## Calculated band gap and mean nearest-neighbour distance of crystals of space group P4/mmm that contain chlorine

The table lists the band gap and mean nearest-neighbour distance of 18 crystals of space group P4/mmm that contain chlorine, which I calculated with PBE in GPAW 26.7.0.

```json
[
  {"crystal": "InHCl2", "band gap (eV)": 0.000, "mean nearest-neighbour distance (Å)": 2.23},
  {"crystal": "Na2WCl2F4", "band gap (eV)": 0.000, "mean nearest-neighbour distance (Å)": 2.29},
  {"crystal": "K2TaCl2F4", "band gap (eV)": 0.000, "mean nearest-neighbour distance (Å)": 2.42},
  {"crystal": "K2PdCl4", "band gap (eV)": 1.390, "mean nearest-neighbour distance (Å)": 2.60},
  {"crystal": "Tl2PdCl4", "band gap (eV)": 1.038, "mean nearest-neighbour distance (Å)": 2.62},
  {"crystal": "Rb2PdCl4", "band gap (eV)": 1.556, "mean nearest-neighbour distance (Å)": 2.65},
  {"crystal": "MnCrTl2Cl6", "band gap (eV)": 0.000, "mean nearest-neighbour distance (Å)": 2.69},
  {"crystal": "Cs2PdCl4", "band gap (eV)": 1.653, "mean nearest-neighbour distance (Å)": 2.70},
  {"crystal": "Na5ICl4", "band gap (eV)": 2.850, "mean nearest-neighbour distance (Å)": 2.95},
  {"crystal": "Au2BrCl", "band gap (eV)": 0.000, "mean nearest-neighbour distance (Å)": 3.00},
  {"crystal": "Cs2SnPbCl6", "band gap (eV)": 1.415, "mean nearest-neighbour distance (Å)": 3.06},
  {"crystal": "CsSnI2Cl", "band gap (eV)": 0.467, "mean nearest-neighbour distance (Å)": 3.23},
  {"crystal": "K5ICl4", "band gap (eV)": 3.830, "mean nearest-neighbour distance (Å)": 3.25},
  {"crystal": "In2BrCl", "band gap (eV)": 1.083, "mean nearest-neighbour distance (Å)": 3.37},
  {"crystal": "CsKCl2", "band gap (eV)": 4.606, "mean nearest-neighbour distance (Å)": 3.39},
  {"crystal": "Rb2BrCl", "band gap (eV)": 4.085, "mean nearest-neighbour distance (Å)": 3.53},
  {"crystal": "Cs5ICl4", "band gap (eV)": 4.059, "mean nearest-neighbour distance (Å)": 3.57},
  {"crystal": "Cs2BrCl", "band gap (eV)": 4.435, "mean nearest-neighbour distance (Å)": 3.70}
]
```

At the top of the range in mean nearest-neighbour distance is Cs2BrCl with 3.70 Å, at the bottom InHCl2 with 2.23 Å. As a tendency, I see a larger mean nearest-neighbour distance in the crystals whose band gap is larger. One exception is K2PdCl4: its band gap is larger than that of Au2BrCl (1.390 eV against 0.000 eV), yet its mean nearest-neighbour distance is smaller (2.60 Å against 3.00 Å). Rb2PdCl4 likewise does not follow the tendency when compared with CsSnI2Cl. Its band gap is larger (1.556 eV versus 0.467 eV), but its mean nearest-neighbour distance is smaller (2.65 Å versus 3.23 Å). The series K2PdCl4 2.60 Å, Rb2PdCl4 2.65 Å, Cs2PdCl4 2.70 Å changes a single element down its group, and the mean nearest-neighbour distance rises step by step.